Here you will find 8 films with (10-11) faces, each with its electron affinity and minimum direct gap. None of these values are measured. They come from r2SCAN calculations run in VASP.

```
crystal,crystal structure,film,electron affinity (eV),minimum direct gap (eV)
CaMg2Sb2(10-11),P-3m1,14.2 Å,3.938,1.332
CaZn2P2(10-11),P-3m1,12.3 Å,3.775,1.346
BaCd2P2(10-11),P-3m1,3.4 Å,2.393,1.621
BeF2(10-11),P6_222,13.3 Å,2.386,6.957
MgAl2C2(10-11),P-3m1,5.2 Å,2.115,1.810
KSbO3(10-11),R-3,9.1 Å,1.786,3.125
La2SO2(10-11),P-3m1,9.3 Å,1.717,3.401
C(10-11),R-3,"13.4 Å, H-capped",0.627,4.566
```

The largest minimum direct gap here is that of BeF2(10-11), 6.957 eV, and the smallest is that of CaMg2Sb2(10-11), 1.332 eV. Across the table, a larger minimum direct gap tends to go with a smaller electron affinity. Compare BeF2(10-11) with KSbO3(10-11). Although BeF2(10-11) has the larger minimum direct gap (6.957 eV, against 3.125 eV), its electron affinity of 2.386 eV is larger than the 1.786 eV of KSbO3(10-11).